## Table of density and band gap for crystals of four elements

The values of density and band gap shown here for 12 crystals of four elements come from r2SCAN calculations carried out in VASP.

```
crystal,structure,density (g/cm³),band gap (eV)
Ba3SrZr2O8,Amm2,5.790,3.66
La2TiZnO6,R-3,6.570,3.47
CaMgGe4O10,P1,4.869,3.29
Na12Zn2SeS7,P3m1,2.488,2.64
NaLiY2S4,C2/m,3.244,2.60
Hf2WMo3N6,P3m1,11.938,0.00
B6Sb2P3N,P3m1,4.454,0.00
MgGeSbAs,Ama2,4.329,0.00
AlIn3P2N2,Cmm2,5.123,0.00
Zr2WMoN4,P-6m2,8.405,0.00
Ga2InSbAs2,P3m1,5.435,0.00
AlIn3As3N,P3m1,5.369,0.00
```

The density is highest for Hf2WMo3N6 and lowest for Na12Zn2SeS7, at 11.938 g/cm³ and 2.488 g/cm³ respectively. We see no consistent pattern between the band gap and the density among these entries.